The table below lists the densities of 10 crystals of space group I4/mmm, calculated with revPBE in GPAW 26.7.0. No calculation is needed for the mean atomic mass, which is determined by the formula.

```
crystal   density (g/cm³)  mean atomic mass (u)
CoNi2Si6              4.8                 38.31
Co2NiSi6              4.8                 38.34
MoSi2                 6.1                 50.71
Al2Ru                 6.0                 51.68
Co2PtSi6              6.3                 53.50
HfCo2Si2              8.6                 70.51
MoGe2                 8.6                 80.40
Pt2Si                14.4                139.41
W2Ge                 15.5                146.77
W2Mo                 15.9                154.54
```

- Averaged over the 4 crystals that contain cobalt, the density is 6.1 g/cm³, compared with 11.1 g/cm³ for the rest.
- On the whole, the density follows the mean atomic mass, with a higher mean atomic mass usually accompanied by a higher density.
- Compared with MoSi2, Al2Ru has the higher mean atomic mass (51.68 u against 50.71 u), but its density, 6.0 g/cm³, is lower than the 6.1 g/cm³ of MoSi2.
- Density equals the mean atomic mass divided by the volume per atom. With mass in u and volume in Å³, multiplying by 1.6605 gives g/cm³.